Crystals that contain phosphorus: effective hole mass and effective electron mass

The following table gives effective hole mass and effective electron mass for 9 crystals that contain phosphorus, as calculated by GPAW at the rSCAN level. Structure relaxation was carried out with r2SCAN prior to the calculations reported here.

```
crystal              hole mass (mₑ)  electron mass (mₑ)
Sc2BeP2S (P-6m2)               0.43               0.646
Lu2BeP2S (P-6m2)               0.43               0.571
BeIn2P2S (P-6m2)               0.37               0.384
Al6As5P (Pm)                   0.28               0.311
Al4Cu2AsPSe4 (C222)            0.49               0.262
AlGa2In3P6 (Pm)                0.25               0.130
Ga5As3P2 (Imm2)                0.18               0.083
Ga4In2As3P3 (Cm)               0.16               0.076
In5As3P2 (Imm2)                0.07               0.028
```

Effective hole mass and effective electron mass tend to rise together across the table. The tendency does not hold for Al4Cu2AsPSe4 compared with BeIn2P2S. Although Al4Cu2AsPSe4 has the larger effective hole mass (0.49 mₑ, against 0.37 mₑ for BeIn2P2S), its effective electron mass of 0.262 mₑ is smaller than the 0.384 mₑ of BeIn2P2S. Among the crystals listed, effective electron mass is largest for Sc2BeP2S and smallest for In5As3P2, with 0.646 mₑ and 0.028 mₑ respectively. The 3 crystals that contain sulfur have a mean effective electron mass of 0.534 mₑ. For the others, the mean is 0.148 mₑ.